Here are 12 crystals of space group P-43m together with their band gaps. These values are calculated, not measured: the method is WC, and the program is FLEUR MaX-R8.1. All crystal structures were first relaxed with PBEsol, and the calculations were then done on those structures. The mean atomic mass listed here follows from the formula and does not depend on the calculations.

```json
[
  {"crystal": "Si4GeC3", "band gap (eV)": 0.000, "mean atomic mass (u)": 27.6},
  {"crystal": "Li4Zn4PN3", "band gap (eV)": 0.000, "mean atomic mass (u)": 30.2},
  {"crystal": "Ga4PN3", "band gap (eV)": 0.000, "mean atomic mass (u)": 44.0},
  {"crystal": "Ti4PdPt3Ge4", "band gap (eV)": 0.875, "mean atomic mass (u)": 97.8},
  {"crystal": "Si3SnC4", "band gap (eV)": 1.708, "mean atomic mass (u)": 31.4},
  {"crystal": "TaCu3Se4", "band gap (eV)": 1.542, "mean atomic mass (u)": 85.9},
  {"crystal": "In4SbAs3", "band gap (eV)": 0.000, "mean atomic mass (u)": 100.7},
  {"crystal": "Zn4TeS3", "band gap (eV)": 1.159, "mean atomic mass (u)": 60.7},
  {"crystal": "In4PN3", "band gap (eV)": 0.000, "mean atomic mass (u)": 66.5},
  {"crystal": "Cu4ICl3", "band gap (eV)": 0.581, "mean atomic mass (u)": 60.9},
  {"crystal": "Mg3CdSe4", "band gap (eV)": 1.902, "mean atomic mass (u)": 62.7},
  {"crystal": "LiAlH4", "band gap (eV)": 3.661, "mean atomic mass (u)": 6.3}
]
```

There is no obvious tendency linking band gap and mean atomic mass among these crystals. Splitting the table helps here. The 3 crystals that contain phosphorus average 0.000 eV in band gap, while the rest average 1.270 eV. With WC, calculated band gaps usually come out smaller than the measured ones.